Unnamed-code calculations at the r2SCAN+D3(BJ)-ATM level gave the maximum zone-centre phonon frequency without LO shift and effective electron mass of 10 crystals that contain yttrium shown in the table.

| crystal | structure | max. phonon at Γ, no LO shift (cm⁻¹) | electron mass (mₑ) |
|---|---|---|---|
| Y2CdS4 | spinel | 341.0 | 0.3 |
| YScInN3 | Imm2 | 549.2 | 0.4 |
| YAgO2 | R-3m | 615.0 | 0.6 |
| YAuO2 | R-3m | 663.4 | 0.4 |
| LaYAl2O6 | P4/mmm | 811.1 | 0.5 |
| La2YAl3O9 | P-3m1 | 823.8 | 0.5 |
| LuYV2O8 | I-4 | 848.9 | 2.7 |
| YV2GaO8 | I-4 | 858.5 | 3.5 |
| YV2AlO8 | I-4 | 862.1 | 4.3 |
| YTaSi2O8 | I-4m2 | 1076.2 | 2.1 |

The largest effective electron mass in the table is that of YV2AlO8, 4.3 mₑ, and the smallest is that of Y2CdS4, 0.3 mₑ. For most crystals in the table, a higher maximum zone-centre phonon frequency without LO shift corresponds to a larger effective electron mass.

The trend is broken by YTaSi2O8 and YV2GaO8. With 1076.2 cm⁻¹, YTaSi2O8 has a higher maximum zone-centre phonon frequency without LO shift than YV2GaO8 with 858.5 cm⁻¹, but the effective electron mass of YTaSi2O8 (2.1 mₑ) is smaller than that of YV2GaO8 (3.5 mₑ). The mean effective electron mass is 3.5 mₑ for the 3 crystals that contain vanadium and 0.7 mₑ for all other crystals in the table.